# Crystals of space group R3: longitudinal speed of sound, minimum optical phonon frequency and elastic constant C13

The data set contains 11 crystals of space group R3. For each, the longitudinal speed of sound, minimum optical phonon frequency and elastic constant C13 were calculated with PET-OMat-S, using UPET.

\begin{tabular}{lrrr}
\hline
crystal & longitudinal speed of sound (km/s) & min. optical phonon at Γ (cm⁻¹) & C13 (GPa) \\
\hline
Li2HfWO6 & 5.95 & 149.87 & 89.59 \\
AlFe2SbO6 & 7.09 & 143.62 & 105.34 \\
Ca2NbAlS6 & 5.16 & 103.37 & 19.58 \\
LaAlFe2O6 & 6.71 & 101.30 & 91.83 \\
Li2TaPO6 & 7.73 & 171.33 & 118.55 \\
AlGa5Sb6 & 3.99 & 42.28 & 19.56 \\
FeRuSb2O6 & 3.34 & 79.68 & 11.23 \\
FeNi2TeO6 & 6.43 & 145.71 & 92.01 \\
AlGa5Sb3P3 & 4.58 & 50.40 & 26.50 \\
Li2TiWO6 & 5.04 & 151.58 & 19.94 \\
B6PN5 & 14.43 & 368.83 & 43.20 \\
\hline
\end{tabular}

As a tendency, the longitudinal speed of sound is higher for crystals whose minimum optical phonon frequency is higher. Li2TiWO6 and LaAlFe2O6 run against the tendency: with a minimum optical phonon frequency of 151.58 cm⁻¹ against 101.30 cm⁻¹, Li2TiWO6 has the higher minimum optical phonon frequency, whereas its longitudinal speed of sound, 5.04 km/s against 6.71 km/s, is lower. A second departure from the tendency appears in the comparison of Li2HfWO6 with AlFe2SbO6. Here Li2HfWO6 has the higher minimum optical phonon frequency (149.87 cm⁻¹ versus 143.62 cm⁻¹), whereas its longitudinal speed of sound, 5.95 km/s, is lower than the 7.09 km/s computed for AlFe2SbO6.